## Mean nearest-neighbour distance and minimum direct gap for a set of sheets that contain tellurium

The table below lists 10 sheets that contain tellurium with their mean nearest-neighbour distance and minimum direct gap, all calculated with PBE in VASP.

<table>
<tr><th>crystal</th><th>mean nearest-neighbour distance (Å)</th><th>minimum direct gap (eV)</th></tr>
<tr><td>GaTeCl</td><td>2.3523</td><td>2.335</td></tr>
<tr><td>W2TeS3</td><td>2.4685</td><td>1.571</td></tr>
<tr><td>AlGaIn4Te6</td><td>2.7162</td><td>1.476</td></tr>
<tr><td>Mo2TeSe3</td><td>2.5737</td><td>1.329</td></tr>
<tr><td>Bi2TeSeS</td><td>2.9167</td><td>1.226</td></tr>
<tr><td>ScSbTe2S</td><td>2.8236</td><td>1.220</td></tr>
<tr><td>Bi2Sb2Te5S</td><td>2.9508</td><td>1.036</td></tr>
<tr><td>Bi3AsTe3Se3</td><td>2.8556</td><td>0.875</td></tr>
<tr><td>ScSnSbTe4</td><td>3.0174</td><td>0.616</td></tr>
<tr><td>GaSb3Te4Se2</td><td>2.7667</td><td>0.604</td></tr>
</table>

Looking at the minimum direct gap, GaTeCl comes out on top with 2.335 eV, and GaSb3Te4Se2 comes last with 0.604 eV. Crystals with a larger minimum direct gap tend to have a smaller mean nearest-neighbour distance, though not in every case. One exception is Bi2TeSeS compared with GaSb3Te4Se2: Bi2TeSeS has the larger minimum direct gap of the two (1.226 eV against 0.604 eV), yet its mean nearest-neighbour distance is larger (2.9167 Å against 2.7667 Å). Among the 4 crystals that contain antimony, the mean minimum direct gap comes to 0.869 eV. The other crystals reach a mean of 1.469 eV.